# Point defects in crystals that contain oxygen and their gap between filled and empty levels and maximum atomic spin moment

Listed here are 10 point defects in crystals that contain oxygen together with their gap between filled and empty levels and maximum atomic spin moment, each value having been calculated at the PBE+D3(BJ) level in GPAW. The crystal structures used in these calculations had previously been relaxed with PBE.

| crystal | crystal structure | defect | gap between filled and empty levels (eV) | max. spin moment of an atom (μB) |
|---|---|---|---|---|
| SiCO4 | C222_1 | 12.5% N | 0.901 | 0.29 |
| BaBe3O4 | P-62c | Cl-doped, cell of 64 atoms | 0.693 | 0.03 |
| Mg2GeO4 | P-3m1 | P-doped, cell of 28 atoms | 0.364 | 0.25 |
| CsLiH4SO5 | Cm | H vacancy (site 2 of 3), cell of 23 atoms | 0.291 | 0.16 |
| BaLaGaO4 | P2_12_12_1 | Cd-doped, cell of 28 atoms | 0.207 | 0.16 |
| ZnGa2O4 | spinel | 6.25% N | 0.000 | 0.21 |
| AlGaO3 | R32 | Pb-doped, cell of 40 atoms | 0.000 | 0.21 |
| SnO2 | P4_2/mnm | Sn vacancy, cell of 23 atoms | 0.000 | 0.41 |
| Ca4ZnO5 | I4/m | 8.33% Ga | 0.000 | 0.23 |
| GeO2 | Pa-3 | Ge vacancy, cell of 23 atoms | 0.000 | 0.25 |

The maximum atomic spin moment and the gap between filled and empty levels show no evident connection across these crystals.